### Crystals of three elements: computed mean nearest-neighbour distance, elastic constant C11 and maximum zone-centre phonon frequency without LO shift

The table lists 7 crystals of three elements. For each, the mean nearest-neighbour distance, elastic constant C11 and maximum zone-centre phonon frequency without LO shift come from PET-OMAD-S calculations run in UPET 0.3.1.

| crystal | structure | mean nearest-neighbour distance (Å) | C11 (GPa) | max. phonon at Γ, no LO shift (cm⁻¹) |
|---|---|---|---|---|
| Zr3Hf2C5 | R-3m | 2.317 | 417.4 | 663.36 |
| NbRuSi | half-Heusler | 2.532 | 231.4 | 256.23 |
| CaIn2Sn | P4/mmm | 3.254 | 73.3 | 185.77 |
| TiMoN | I-4m2 | 2.025 | 428.9 | 659.89 |
| Pb5Te4S | I4/mmm | 3.103 | 68.1 | 183.89 |
| Al2Cu5Rh | R-3m | 2.455 | 261.3 | 306.11 |
| CaSc2Si2 | P4mm | 2.674 | 85.4 | 382.27 |

In most cases, the crystal with the higher elastic constant C11 has the smaller mean nearest-neighbour distance. Compare CaIn2Sn with Pb5Te4S: elastic constant C11 73.3 GPa against 68.1 GPa, mean nearest-neighbour distance 3.254 Å against 3.103 Å. The elastic constant C11 of CaIn2Sn is higher, and still its mean nearest-neighbour distance is larger.